Band gaps for a set of crystals of space group C2 that contain oxygen

The table below lists the band gaps of 8 crystals of space group C2 that contain oxygen, calculated with r2SCAN in VASP. The calculations start from structures that had been relaxed beforehand with PBE. Unlike the other columns, the mean atomic mass comes from the formula alone and not from the calculations.

```json
[
  {"crystal": "TiSiO4", "band gap (eV)": 4.27, "mean atomic mass (u)": 23},
  {"crystal": "ZnCdP2O7", "band gap (eV)": 3.84, "mean atomic mass (u)": 32},
  {"crystal": "CdSi2GeO7", "band gap (eV)": 3.48, "mean atomic mass (u)": 32},
  {"crystal": "CdSi2SnO7", "band gap (eV)": 3.19, "mean atomic mass (u)": 36},
  {"crystal": "Mg2WMoO8", "band gap (eV)": 3.73, "mean atomic mass (u)": 38},
  {"crystal": "CdSi2PbO7", "band gap (eV)": 1.42, "mean atomic mass (u)": 44},
  {"crystal": "LaYTa2O8", "band gap (eV)": 4.50, "mean atomic mass (u)": 60},
  {"crystal": "Lu2TaNbO8", "band gap (eV)": 4.02, "mean atomic mass (u)": 63}
]
```

For the crystals listed, the band gap and the mean atomic mass appear to be unrelated in any clear way. The 4 crystals that contain cadmium have a mean band gap of 2.98 eV, and the others one of 4.13 eV.

Calculations of this kind do not show whether all of these crystals can be made, and some of them exist only on paper.